Results for crystals of three elements: density and volume per atom

For 13 crystals of three elements, the density and volume per atom were calculated with PBEsol using Quantum ESPRESSO 7.5, and the results are collected in the table below. The mean atomic mass column is taken from the formula rather than from the calculations.

\begin{tabular}{lrrr}
\hline
crystal & density (g/cm³) & mean atomic mass (u) & volume per atom (Å³) \\
\hline
Hg6Te5Se (P3m1) & 7.9 & 160.04 & 33.8 \\
GeSnO4 (Pnc2) & 6.7 & 42.56 & 10.6 \\
B2SbN (R3m) & 5.5 & 39.35 & 11.8 \\
Y3Sb2P (Immm) & 5.7 & 90.20 & 26.3 \\
InB3Sb4 (P-43m) & 6.1 & 79.29 & 21.6 \\
Cr3Fe2O8 (R3m) & 4.9 & 30.44 & 10.4 \\
HfNb3N4 (P-6m2) & 10.0 & 64.15 & 10.6 \\
SnPb2Se3 (P-3m1) & 7.7 & 128.34 & 27.7 \\
YScN2 (R-3m) & 5.3 & 40.47 & 12.7 \\
Mg2GaNi3 (R-3m) & 6.1 & 49.07 & 13.4 \\
Li6SeC (P-6m2) & 2.1 & 16.58 & 13.0 \\
ZrVN2 (R-3m) & 7.0 & 42.55 & 10.1 \\
InCd2Ag (F-43m) & 9.0 & 111.88 & 20.6 \\
\hline
\end{tabular}

As a rule, though not in every case, the mean atomic mass is higher where the density is higher. For ZrVN2 and Y3Sb2P the pattern is reversed: ZrVN2 has the higher density (7.0 g/cm³ vs 5.7 g/cm³) but the lower mean atomic mass (42.55 u vs 90.20 u). Y3Sb2P has the heavier atoms, yet ZrVN2 is the denser crystal. This comes from the larger volume per atom of Y3Sb2P, 26.3 Å³ against 10.1 Å³. HfNb3N4 tops the table for density with 10.0 g/cm³, while Li6SeC comes last with 2.1 g/cm³.